# Computed substitution energy and density of states near the Fermi level for a set of arsenic-doped crystals

The following table contains calculated substitution energy and density of states near the Fermi level for 18 arsenic-doped crystals. All calculations used PBEsol and were run in Quantum ESPRESSO 7.5.

| crystal | crystal structure | defect | substitution energy (eV) | DOS within 0.4 eV of the Fermi level (states/eV per atom) |
|---|---|---|---|---|
| In2SbN | P-4m2 | As-doped, cell of 32 atoms | -1.081 | 0.40 |
| YSb | rock salt | As-doped, cell of 32 atoms | -0.555 | 0.16 |
| Zr2CuSb3 | P-4m2 | As-doped, cell of 24 atoms | -0.163 | 0.57 |
| RhTe2 | Pa-3 | As-doped, cell of 24 atoms | -0.052 | 0.60 |
| TaSiC2 | R3m | As-doped, cell of 28 atoms | 0.316 | 0.32 |
| Pd6SiGe2 | P-6 | As-doped, cell of 27 atoms | 0.486 | 0.19 |
| Nb4CoP | P4/mcc | As-doped, cell of 24 atoms | 1.121 | 0.88 |
| NiPdSi | Amm2 | As-doped, cell of 27 atoms | 1.139 | 0.23 |
| CoNi2Si6 | P-3m1 | As-doped, cell of 36 atoms | 1.159 | 0.23 |
| Pt2MoSi3 | Pmc2_1 | As-doped, cell of 24 atoms | 1.187 | 0.24 |
| RuSi | CsCl type | As-doped, cell of 32 atoms | 1.724 | 0.19 |
| Pt2Si | I4/mmm | As-doped, cell of 24 atoms | 2.108 | 0.27 |
| Y4TaN5 | I4 | As-doped, cell of 40 atoms | 3.559 | 0.23 |
| MoN | P6_3/mmc | As-doped, cell of 32 atoms | 4.302 | 0.45 |
| Hf4CN2 | I-4m2 | As-doped, cell of 35 atoms | 4.419 | 0.47 |
| ZrN | rock salt | As-doped, cell of 32 atoms | 4.938 | 0.32 |
| Ta4N5 | I4/m | As-doped, cell of 36 atoms | 4.969 | 0.27 |
| TiN | rock salt | As-doped, cell of 32 atoms | 5.997 | 0.42 |

As-doped Nb4CoP shows the highest density of states near the Fermi level of all entries, 0.88 states/eV per atom. At the other end of the range lies As-doped YSb, with 0.16 states/eV per atom. For the crystals considered here, knowing the density of states near the Fermi level gives little indication of the substitution energy.